## Calculated densities of states near the Fermi level of crystals of four elements

For 9 crystals of four elements, I computed the densities of states near the Fermi level with the unnamed code at the r2SCAN level, and the results are collected in the following table. Before these calculations, I relaxed the crystal structures with PBEsol. The mean atomic mass is fixed by the formula of each crystal and is therefore not a calculated result.

```
crystal,structure,DOS within 0.2 eV of the Fermi level (states/eV per atom),mean atomic mass (u)
Ba2SrPt3Sb3,R32,0.523,146
HfCoNiSi2,I-4m2,0.397,70
SrRu2PbO6,I-42m,0.272,59
YbTiWO6,P4mm,0.673,56
La2GaFeO6,P4/mmm,0.109,50
CrMo3C2N2,P-6m2,0.350,49
Si3GeSn2C4,R3m,0.103,44
ZrCrCN,P3m1,0.577,42
Ti2VMo2N5,R3m,0.503,41
```

YbTiWO6 has the highest density of states near the Fermi level in the table, at 0.673 states/eV per atom, while Si3GeSn2C4 has the lowest, at 0.103 states/eV per atom. No clear trend links the mean atomic masses in the table to the densities of states near the Fermi level.